## Results for crystals of the Cu3Au type: lattice parameter a, Fermi velocity and formation energy

Listed below are the lattice parameter a, Fermi velocity and formation energy of 6 crystals of the Cu3Au type, as calculated with LAK using VASP.

| crystal | a (Å) | mean Fermi velocity (×10⁵ m/s) | formation energy (eV/atom) |
|---|---|---|---|
| AgPt3 | 4.05 | 4.09 | −0.0076 |
| TaRh3 | 3.93 | 5.33 | −0.5951 |
| Pt3Sn | 4.08 | 3.10 | −0.3516 |
| HfPd3 | 4.06 | 3.73 | −0.7332 |
| InPt3 | 4.08 | 4.02 | −0.4366 |
| Cu3Pd | 3.76 | 7.53 | −0.1032 |

- Of the crystals listed, Cu3Pd has the highest Fermi velocity (7.53 ×10⁵ m/s) and Pt3Sn the lowest Fermi velocity (3.10 ×10⁵ m/s).
- Where the lattice parameter a is larger, the Fermi velocity is mostly lower.
- This trend is not followed by InPt3 and HfPd3. For InPt3, the lattice parameter a is 4.08 Å and the Fermi velocity is 4.02 ×10⁵ m/s, while for HfPd3 they are 4.06 Å and 3.73 ×10⁵ m/s. Thus the lattice parameter a of InPt3 is larger, but its Fermi velocity is higher.
- Among the crystals in the table, 3 contain platinum. Their mean Fermi velocity is 3.74 ×10⁵ m/s, while that of the others is 5.53 ×10⁵ m/s.